### Formation energy and bulk modulus for a set of crystals that contain calcium

The table lists the formation energy and bulk modulus of 7 crystals that contain calcium, calculated with PBEsol in GPAW.

| crystal | structure | formation energy (eV/atom) | bulk modulus (GPa) |
|---|---|---|---|
| CaCd3 | Cu3Au type | -0.22 | 46 |
| CaSn3 | Cu3Au type | -0.46 | 51 |
| CaY4CdSe8 | F-43m | -1.69 | 54 |
| CaAlAsO | P6_3mc | -1.86 | 72 |
| CaSbAsO6 | P312 | -1.89 | 114 |
| CaS | rock salt | -2.21 | 62 |
| Ba2CaF6 | P-3m1 | -3.85 | 67 |

Where the bulk modulus is higher, the formation energy is usually lower. CaAlAsO and CaS run against this tendency: CaAlAsO has the higher bulk modulus (72 GPa against 62 GPa), yet its formation energy is higher (-1.86 eV/atom against -2.21 eV/atom). The highest formation energy in the table belongs to CaCd3, at -0.22 eV/atom. The lowest formation energy belongs to Ba2CaF6, at -3.85 eV/atom.